## Table of density, volume per atom and formation energy for crystals of space group P6_3mc

The table below lists density, volume per atom and formation energy for 6 crystals of space group P6_3mc, calculated with PET-MAD-S 1.6 in UPET 0.3.1.

| crystal | density (g/cm³) | volume per atom (Å³) | formation energy (eV/atom) |
|---|---|---|---|
| ZnS | 4.1 | 19.590 | -1.02 |
| LuAuGe | 12.5 | 19.703 | -0.79 |
| CaGe2 | 4.4 | 23.522 | -0.56 |
| CdS | 4.7 | 25.362 | -0.83 |
| HgS | 7.4 | 26.145 | -0.23 |
| Hg2SeS | 7.6 | 27.945 | -0.23 |

Formation energy generally follows volume per atom: crystals whose volume per atom is larger mostly have a higher formation energy. CdS and LuAuGe do not fit this pattern. Volume per atom is larger for CdS (25.362 Å³ against 19.703 Å³), while its formation energy is lower (-0.83 eV/atom against -0.79 eV/atom). In the series ZnS -1.02 eV/atom, CdS -0.83 eV/atom, HgS -0.23 eV/atom, only one element changes, and formation energy increases at every step.